## Calculated mean nearest-neighbour distances of crystals that contain tin

For 16 crystals that contain tin I computed the mean nearest-neighbour distances with PBEsol. The calculations were carried out in GPAW, and the table summarizes the results. Unlike the other columns, the mean atomic mass is not a result of the calculations but is fixed by the formula.

```
crystal                   mean nearest-neighbour distance (Å)  mean atomic mass (u)
KSnH3 (cubic perovskite)                               2.3206                 32.17
ZnBeGeSnP4 (I-4)                                       2.2722                 48.70
Ti4InSnC2 (P-6m2)                                      2.3254                 56.13
ZrSn3C4 (P-43m)                                        2.1787                 61.92
PtSi2SnC2 (P3m1)                                       2.0216                 65.66
Si6GeSn5 (Cm)                                          2.4564                 69.56
Ge6SnC (P3m1)                                          2.3026                 70.81
Zn4Ge2SnPbAs8 (C2)                                     2.4663                 83.25
Ru3SnC (Pm-3m)                                         2.1908                 86.79
LiAlPtSn (F-43m)                                       2.7527                 86.93
Sn2SeS (Pmm2)                                          2.8451                 87.11
CuAgPdSn (P2_1)                                        2.7123                 99.14
Cu4GeSnTe6 (Cm)                                        2.5616                100.93
AuPtGe7Sn (P1)                                         2.6168                101.92
InCuAuSn (P3m1)                                        2.6671                123.51
Zr3Hf4Sn (Pmm2)                                        3.0791                138.29
```

I find the largest mean nearest-neighbour distance for Zr3Hf4Sn (3.0791 Å) and the smallest mean nearest-neighbour distance for PtSi2SnC2 (2.0216 Å). The mean nearest-neighbour distance and the mean atomic mass broadly go together in this table. A larger mean nearest-neighbour distance usually comes with a higher mean atomic mass. The trend breaks down for KSnH3 relative to PtSi2SnC2. Its mean nearest-neighbour distance is larger, at 2.3206 Å against 2.0216 Å, but its mean atomic mass is lower, at 32.17 u against 65.66 u. The comparison of Ti4InSnC2 with Ru3SnC runs against the tendency too: the mean nearest-neighbour distance is larger for Ti4InSnC2 (2.3254 Å) than for Ru3SnC (2.1908 Å), but the mean atomic mass of Ti4InSnC2 (56.13 u) is lower than the 86.79 u I calculate for Ru3SnC.